**Values of density of states near the Fermi level and volume per atom for crystals that contain aluminium**

This table gives calculated density of states near the Fermi level and volume per atom for 15 crystals that contain aluminium. The calculations used PBEsol and were run in VASP.

| crystal | structure | DOS within 0.2 eV of the Fermi level (states/eV per atom) | volume per atom (Å³) |
|---|---|---|---|
| Al3Sb2As4P | Imm2 | 0.4 | 26.04 |
| AlIn3P4 | I-43m | 0.4 | 19.19 |
| AlCu2Sn3 | Fmm2 | 0.4 | 18.85 |
| MgAl2Si2 | P-3m1 | 0.2 | 18.83 |
| Nb6AlBi | Pm-3 | 1.3 | 17.89 |
| AlSbSe2O2 | Cmmm | 0.4 | 16.90 |
| AlAuSeO | P4/nmm | 0.1 | 15.92 |
| ZnAl3 | Cu3Au type | 0.4 | 15.78 |
| Ti3Al4Pt | Pm | 0.7 | 15.30 |
| AlB4As5 | R3m | 0.1 | 15.24 |
| Al7Ni | I4/mmm | 0.3 | 14.98 |
| AlRh2 | I4/mmm | 1.2 | 13.39 |
| AlCoAg | I4mm | 0.5 | 13.39 |
| Al2Cu3 | C2/m | 0.2 | 12.63 |
| AlCu7 | R-3m | 0.3 | 11.82 |

The largest volume per atom belongs to Al3Sb2As4P (26.04 Å³), the smallest to AlCu7 (11.82 Å³). For the crystals listed, the density of states near the Fermi level varies without any clear dependence on the volume per atom. A similar volume per atom, 15.30 Å³ for Ti3Al4Pt and 15.24 Å³ for AlB4As5, does not imply a similar density of states near the Fermi level here, since the values are 0.7 states/eV per atom and 0.1 states/eV per atom.